**Calculated substitution energy and density of states near the Fermi level of cadmium-doped crystals**

The table contains 8 cadmium-doped crystals. For each crystal it shows the substitution energy and density of states near the Fermi level, calculated with PBE in CP2K.

```
crystal     crystal structure                                                              defect  substitution energy (eV)  DOS within 0.4 eV of the Fermi level (states/eV per atom)
Mg2CuAgSb2                R3m                                          Cd-doped, cell of 24 atoms                     0.624                                                        0.2
LiTlPd2                I4/mmm                                          Cd-doped, cell of 32 atoms                    −0.344                                                        0.3
ZnAl3              Cu3Au type                                          Cd-doped, cell of 32 atoms                     0.493                                                        0.4
AlNi                     R-3m                                          Cd-doped, cell of 32 atoms                     1.707                                                        0.5
AlIr                     P3m1  Cd-doped, −3% biaxial strain in the (0001) plane, cell of 32 atoms                     2.251                                                        0.6
TiAl6Pt2               I4/mmm                                          Cd-doped, cell of 36 atoms                     1.490                                                        0.6
Hf6NiSb2                P-62m                                          Cd-doped, cell of 27 atoms                     1.897                                                        0.7
Ru3Re                P6_3/mmc                                          Cd-doped, cell of 24 atoms                     2.296                                                        0.9
```

Cd-doped Ru3Re has the highest substitution energy, 2.296 eV. Cd-doped LiTlPd2 has the lowest, −0.344 eV. As a rule of thumb for this table, the higher the density of states near the Fermi level, the higher the substitution energy. Not every pair of crystals follows it. Cd-doped LiTlPd2 and Cd-doped Mg2CuAgSb2 do not follow this tendency. Cd-doped LiTlPd2 has the higher density of states near the Fermi level (0.3 states/eV per atom against 0.2 states/eV per atom), but its substitution energy is lower (−0.344 eV against 0.624 eV).

Two conventions apply to the defect energies: the defects are neutral, and atoms are exchanged with the pure elements.